Computed data for crystals that contain phosphorus: density and band gap

We calculated the density and band gap of 16 crystals that contain phosphorus with PW91 in SIESTA. The table collects the results.

```
crystal     structure  density (g/cm³)  band gap (eV)
CoWP             Pnma           12.277            0.0
In3BiAsP           Pm            5.705            0.0
Ga3In2Sb4P        R3m            5.104            0.0
NbP         rock salt            6.246            0.0
ScGa2B3P6        P3m1            3.326            0.0
P2O3            P-3m1            2.093            0.0
BaHg2P2        I4/mmm            8.198            0.0
GaInSbP          Pmm2            4.897            0.0
In5As2P3          R3m            4.822            0.0
NbP          P6_3/mmc            5.245            0.0
GaInP2           P3m1            4.265            0.4
Na3P            Fm-3m            1.929            0.5
Al3Sb2P         I-4m2            3.623            0.9
BP           wurtzite            2.882            1.2
GaP          wurtzite            3.938            1.3
Li3P            Fm-3m            1.595            1.5
```

Where the density is higher, the band gap is mostly smaller. Against this tendency, GaInP2 has a higher density than P2O3 (4.265 g/cm³ and 2.093 g/cm³) and still a larger band gap (0.4 eV and 0.0 eV).

As is usual for PW91, the calculated band gaps are expected to be smaller than measured ones.